### Crystals that contain barium: volume per atom, effective electron mass and minimum direct gap

For 8 crystals that contain barium, volume per atom, effective electron mass and minimum direct gap were calculated with PBEsol+D3 in SIESTA 5.4.2, and the table gives the results. Mean atomic masses come from the formulas, not from the calculations.

```
crystal    structure  volume per atom (Å³)  electron mass (mₑ)  mean atomic mass (u)  minimum direct gap (eV)
BaSnF4        P4/nmm                16.591               0.613                  55.3                     3.41
BaSrO4          I422                14.683               0.578                  48.2                     2.52
BaClF         P4/nmm                22.312               0.576                  63.9                     5.67
BaSrO4          Cmmm                14.891               0.557                  48.2                     2.43
BaBrF         P4/nmm                24.154               0.530                  78.7                     5.04
BaIF          P4/nmm                27.323               0.438                  94.4                     4.01
Ba2BiSbO6      Fm-3m                15.809               0.291                  70.1                     2.52
Ba4As2O       I4/mmm                31.685               0.196                 102.2                     0.74
```

The effective electron mass is largest for BaSnF4 and smallest for Ba4As2O. Where the effective electron mass is larger, the mean atomic mass is mostly lower. An exception is BaSnF4. Its effective electron mass, 0.613 mₑ, is larger than that of BaSrO4 (Cmmm), 0.557 mₑ, but its mean atomic mass, 55.3 u, is higher than the 48.2 u of BaSrO4 (Cmmm). For the 4 crystals that contain oxygen, the effective electron mass averages 0.405 mₑ. The remaining crystals average 0.539 mₑ. The effective electron mass falls at every step of BaClF 0.576 mₑ, BaBrF 0.530 mₑ, BaIF 0.438 mₑ, where a single element is replaced by the next one down its group.